Density, entropy at 298 K and Young's modulus across crystals that contain antimony

This data set contains 10 crystals that contain antimony. For each, UPET with PET-OMAD-S provides the calculated density, entropy at 298 K and Young's modulus.

| crystal | structure | density (g/cm³) | entropy at 298 K (J/(K·mol of atoms)) | Young's modulus (GPa) |
|---|---|---|---|---|
| AlIn4Sb5 | I-4m2 | 5.4 | 42.7 | 54 |
| YAgSb2 | P4/nmm | 7.8 | 42.9 | 90 |
| MgPdSb | half-Heusler | 6.8 | 36.0 | 76 |
| Mg4Cu4Sn3Sb | P-43m | 5.9 | 34.5 | 95 |
| In4SbAs3 | P-43m | 5.6 | 40.6 | 64 |
| ScPdSb | half-Heusler | 7.3 | 34.6 | 116 |
| LuYNi2Sb2 | P-4m2 | 8.6 | 35.8 | 140 |
| Sc4Ni3PdSb4 | P-43m | 6.9 | 31.8 | 145 |
| NbCoSb | half-Heusler | 8.8 | 34.5 | 128 |
| InNiSb | half-Heusler | 8.2 | 39.5 | 77 |

The entropy at 298 K ranges from 31.8 J/(K·mol of atoms) for Sc4Ni3PdSb4 to 42.9 J/(K·mol of atoms) for YAgSb2. A higher entropy at 298 K generally goes with a lower Young's modulus in this table.

Compare LuYNi2Sb2 with Mg4Cu4Sn3Sb: LuYNi2Sb2 has a higher entropy at 298 K (35.8 J/(K·mol of atoms) against 34.5 J/(K·mol of atoms)), and still its Young's modulus is higher (140 GPa against 95 GPa). A further exception involves YAgSb2 and MgPdSb. YAgSb2 has the higher entropy at 298 K (42.9 J/(K·mol of atoms) against 36.0 J/(K·mol of atoms)), but its Young's modulus is higher (90 GPa against 76 GPa). Nearly equal entropies at 298 K (36.0 J/(K·mol of atoms) for MgPdSb, 35.8 J/(K·mol of atoms) for LuYNi2Sb2) go with clearly different Young's moduli (76 GPa and 140 GPa).